On the change in volume per atom and distance to the site's neighbours of point defects in crystals that contain indium

Here we turn to 12 point defects in crystals that contain indium. Their change in volume per atom and distance to the site's neighbours, as listed in the table, come from calculations with GFN1-xTB performed in tblite.

| crystal | crystal structure | defect | change in volume (%) | mean distance to neighbours (Å) |
|---|---|---|---|---|
| Ga2In3P5 | I-4m2 | 10% Te | 4.137 | 2.780 |
| Ga3InP4 | R3m | Sb-doped, cell of 32 atoms | 1.306 | 2.608 |
| Al3In2As5 | R3m | 16.7% Ge | 1.278 | 2.437 |
| Al2In5AsP6 | Imm2 | Zn-doped, cell of 28 atoms | 1.223 | 2.575 |
| Al4InAs2P3 | Imm2 | Zn-doped, cell of 30 atoms | 1.040 | 2.585 |
| Al2In3As4P | R3m | Se-doped, cell of 30 atoms | 0.959 | 2.486 |
| AlInP2 | R3m | 3.12% Te | 0.707 | 2.651 |
| Al2GaInAsP3 | Cm | Zn-doped, cell of 48 atoms | 0.594 | 2.511 |
| In2AsP | P3m1 | 16.7% Si | 0.469 | 2.676 |
| InAs | zinc blende | Ca-doped, cell of 32 atoms | 0.153 | 2.683 |
| Al2InP3 | P3m1 | Sn-doped, cell of 24 atoms | 0.023 | 2.590 |
| In5As3P2 | R3m | C-doped, cell of 30 atoms | -3.149 | 2.297 |

- At the upper end of the distance to the site's neighbours values stands Ga2In3P5 with 10% Te with 2.780 Å. The lower end is held by C-doped In5As3P2, with 2.297 Å.
- Ordering the crystals by distance to the site's neighbours does not bring any clear order into their values of change in volume per atom.
- Taken together, the 8 crystals that contain arsenic reach a mean distance to the site's neighbours of 2.531 Å. For the remaining crystals the mean is 2.657 Å.